Calculated elastic constant C11, elastic constant C12, maximum zone-centre phonon frequency without LO shift and elastic constant C13 (method PET-MAD-S 1.6, code UPET 0.3.1) are tabulated for 14 crystals of space group P-3m1.

```
crystal      C11 (GPa)  C12 (GPa)  max. phonon at Γ, no LO shift (cm⁻¹)  C13 (GPa)
SrSn2Sb2            46         53                                 124.6      17.67
AgAuPd2Sn2         126        104                                 153.7      68.16
Cs2NaBr3            19         10                                 156.6      13.17
ScAg3Bi2Se6         98         47                                 241.8      46.09
NbAl2Ru3           368        126                                 312.5     141.93
SrAl2GaSi           99         36                                 352.7      31.72
Ba2ZrHfS6           78         29                                 359.0      13.67
Ca2PbF6            118         57                                 385.7      58.57
SiSn                82         35                                 409.3      35.67
LiAl2Cu            143         -3                                 433.6      -1.31
ScTaP2             208         79                                 434.6      91.35
ScInN2             386        109                                 632.1      94.62
Nb4CN3             517        192                                 704.7      87.26
W2MoO9             362        106                                 970.3     169.93
```

Where the maximum zone-centre phonon frequency without LO shift is higher, the elastic constant C11 is usually higher too. Ba2ZrHfS6 and AgAuPd2Sn2 do not follow this: Ba2ZrHfS6 has the higher maximum zone-centre phonon frequency without LO shift (359.0 cm⁻¹ against 153.7 cm⁻¹), but its elastic constant C11 is lower (78 GPa against 126 GPa). The highest maximum zone-centre phonon frequency without LO shift belongs to W2MoO9 and the lowest maximum zone-centre phonon frequency without LO shift to SrSn2Sb2. The mean maximum zone-centre phonon frequency without LO shift is 229.2 cm⁻¹ for the 3 crystals that contain tin and 453.1 cm⁻¹ for all others.